## A comparison of mean nearest-neighbour distance and density of states near the Fermi level across films that contain molybdenum

Here we consider 9 films that contain molybdenum and report their mean nearest-neighbour distance and density of states near the Fermi level, which were calculated at the LDA level with the unnamed plane-wave code.

| crystal | crystal structure | film | mean nearest-neighbour distance (Å) | DOS within 0.2 eV of the Fermi level (states/eV per atom) |
|---|---|---|---|---|
| Ta5W7Mo2(100) | – | 11 Å, Mo at the surface | 2.6593 | 1.233 |
| CoRe2Mo(10-10) | – | 9 Å, Mo at the surface | 2.5756 | 1.182 |
| Nb2MoN3(100) | Cmcm | 4.4 Å | 2.0160 | 0.948 |
| Ru3Mo(0001) | P6_3/mmc | 10.7 Å | 2.5675 | 0.932 |
| WMo2(10-10) | CdI2 type | 7.6 Å | 2.5559 | 0.871 |
| VMoN2(11-20) | P6_3/mmc | 6.9 Å | 1.9891 | 0.611 |
| TiMo3C2N2(11-20) | P-3m1 | 7.1 Å | 2.0543 | 0.578 |
| WMoSi4(100) | Cmmm | 9.0 Å | 2.5108 | 0.455 |
| Co2MoB4(001) | Immm | 12.3 Å | 1.9065 | 0.406 |

The density of states near the Fermi level ranges from 0.406 states/eV per atom for Co2MoB4(001) to 1.233 states/eV per atom for Ta5W7Mo2(100). Crystals with a higher density of states near the Fermi level tend to have a larger mean nearest-neighbour distance as well. Among the departures from this tendency is Nb2MoN3(100). Its density of states near the Fermi level of 0.948 states/eV per atom exceeds the 0.871 states/eV per atom of WMo2(10-10), whereas its mean nearest-neighbour distance (2.0160 Å) is smaller than the 2.5559 Å found for WMo2(10-10). With densities of states near the Fermi level of 0.948 states/eV per atom and 0.932 states/eV per atom, Nb2MoN3(100) and Ru3Mo(0001) are almost alike in this respect, but their mean nearest-neighbour distances, 2.0160 Å and 2.5675 Å, are clearly apart.